## Worked example: band gaps of crystals that contain scandium

We start from a table of 8 crystals that contain scandium. The columns give the band gaps, which were obtained from PBE calculations run in VASP. The mean atomic mass needs no calculation of the electronic structure. The formula is enough to give it.

```json
[
  {"crystal": "ScRe6Sn6", "structure": "P6/mmm", "mean atomic mass (u)": 144, "band gap (eV)": 0.00},
  {"crystal": "Sc2CuAg", "structure": "Heusler", "mean atomic mass (u)": 65, "band gap (eV)": 0.00},
  {"crystal": "RbScNiN2", "structure": "P-4m2", "mean atomic mass (u)": 43, "band gap (eV)": 0.00},
  {"crystal": "Li2ScVRh4", "structure": "R-3m", "mean atomic mass (u)": 65, "band gap (eV)": 0.00},
  {"crystal": "LuSc2AlN4", "structure": "I-4m2", "mean atomic mass (u)": 43, "band gap (eV)": 0.29},
  {"crystal": "Sc2AlN3", "structure": "Immm", "mean atomic mass (u)": 26, "band gap (eV)": 0.50},
  {"crystal": "Y2ScClO4", "structure": "P4/mmm", "mean atomic mass (u)": 40, "band gap (eV)": 1.46},
  {"crystal": "YMgScO4", "structure": "Aem2", "mean atomic mass (u)": 32, "band gap (eV)": 3.62}
]
```

As a rule, a larger band gap tends to come with a lower mean atomic mass in this table, though not in every case. A departure from this is found for Y2ScClO4 and Sc2AlN3. Although the band gap of Y2ScClO4 is larger (1.46 eV versus 0.50 eV), its mean atomic mass is higher (40 u versus 26 u).